## Table of density, formation energy and mean nearest-neighbour distance for crystals of space group Cmmm that contain niobium

Calculated values of the density, formation energy and mean nearest-neighbour distance follow for 15 crystals of space group Cmmm that contain niobium. The method is SevenNet-0, and the program is SevenNet 0.13.0. Mean atomic masses are obtained from the formulas, independently of any calculation.

```
crystal     mean atomic mass (u)  density (g/cm³)  formation energy (eV/atom)  mean nearest-neighbour distance (Å)
Nb3Ag                         97            8.785                        0.08                                2.817
TiNb                          70            6.607                        0.00                                2.804
NbW                          138           13.409                       -0.13                                2.812
Nb5MoN6                       54            8.120                       -0.83                                2.096
Nb4CN3                        53            7.901                       -0.86                                2.195
TiNb5N6                       50            7.481                       -1.09                                2.140
NbTeO                         79            6.964                       -1.26                                2.268
NbBiO4                        61            6.887                       -1.98                                2.072
ZrNb2Pb3O9                    70            8.099                       -2.10                                2.201
Na3TaNb2O9                    39            5.014                       -2.51                                2.162
LaNbO4                        49            5.353                       -2.92                                2.081
HfNbO4                        56            7.371                       -2.96                                2.075
YNbO4                         41            4.915                       -2.99                                2.055
ScNbO4                        34            4.528                       -3.00                                2.026
LuNbO4                        55            6.993                       -3.06                                2.042
```

The largest mean nearest-neighbour distance belongs to Nb3Ag (2.817 Å), the smallest mean nearest-neighbour distance to ScNbO4 (2.026 Å). In most cases, a crystal whose formation energy is higher also has a larger mean nearest-neighbour distance. Compare Nb5MoN6 with ZrNb2Pb3O9: the formation energy is -0.83 eV/atom and -2.10 eV/atom, so Nb5MoN6 has the higher formation energy. The mean nearest-neighbour distance of Nb5MoN6 (2.096 Å) is nevertheless smaller than that of ZrNb2Pb3O9 (2.201 Å). Nb4CN3 and NbTeO deviate too: the higher formation energy belongs to Nb4CN3 (-0.86 eV/atom, against -1.26 eV/atom for NbTeO), but so does the smaller mean nearest-neighbour distance (2.195 Å, against 2.268 Å). The values ScNbO4 2.026 Å, YNbO4 2.055 Å, LaNbO4 2.081 Å show the mean nearest-neighbour distance rising at every step down the group.